We consider here 9 crystals that contain gallium, whose minimum direct gaps were computed with PBE+U in GPAW and are listed in the table that follows. Structural relaxation had been carried out in advance with PBEsol. The mean atomic mass is not a result of the calculations but follows directly from the chemical formula.

\begin{tabular}{lrrr}
\hline
crystal & structure & minimum direct gap (eV) & mean atomic mass (u) \\
\hline
AlGaCu2O4 & P-3m1 & 2.9 & 36.0 \\
AlGa3Cu4O8 & P-3m1 & 2.6 & 38.6 \\
GaCuO2 & P6\_3/mmc & 2.4 & 41.3 \\
ScGa3Cu4O8 & P-3m1 & 2.2 & 39.8 \\
Ga3InCu4O8 & P-3m1 & 1.8 & 44.1 \\
GaCuW2O8 & P2 & 0.9 & 52.4 \\
GaInCu2O4 & P2/m & 0.9 & 47.0 \\
VGaO4 & Cmmm & 0.8 & 30.8 \\
Al3Ga2CuO8 & Cm & 0.6 & 29.4 \\
\hline
\end{tabular}

No crystal in the table exceeds AlGaCu2O4 in minimum direct gap (2.9 eV), and none falls below Al3Ga2CuO8 (0.6 eV). Within this table, the mean atomic mass and the minimum direct gap show no clear relation to one another.